## Table of calculated substitution energy and change in volume per atom: fluorine-doped crystals that contain oxygen

The table lists the substitution energy and change in volume per atom of 8 fluorine-doped crystals that contain oxygen, calculated with SevenNet-0 in SevenNet.

| crystal | crystal structure | defect | substitution energy (eV) | change in volume (%) |
|---|---|---|---|---|
| Li3ClO | Pm-3m | F-doped, cell of 40 atoms | -1.525 | 4.0 |
| LiAlO2 | R-3m | F-doped, −0.75% biaxial strain in the (0001) plane, cell of 28 atoms | 2.653 | 3.9 |
| In2SiGeO7 | Cm | F-doped, cell of 33 atoms | -0.416 | 2.1 |
| NbAlO4 | Cmmm | F-doped, cell of 24 atoms | -0.614 | 0.9 |
| Ti4O5 | I4/m | F-doped, cell of 36 atoms | 1.008 | 0.7 |
| Ba2ZrTiO6 | Fm-3m | F-doped, cell of 40 atoms | -0.641 | 0.6 |
| CaCu2O3 | Pmmn | F-doped, cell of 48 atoms | -1.002 | 0.5 |
| KNbO3 | P4mm | F-doped, cell of 40 atoms | -0.955 | 0.2 |

F-doped KNbO3 marks the lower end of the change in volume per atom values with 0.2 %, and F-doped Li3ClO the upper end with 4.0 %. We find no clear link between the change in volume per atom and the substitution energy in this set. Defect energies here are for neutral defects, with the pure elements as the reference for added or removed atoms.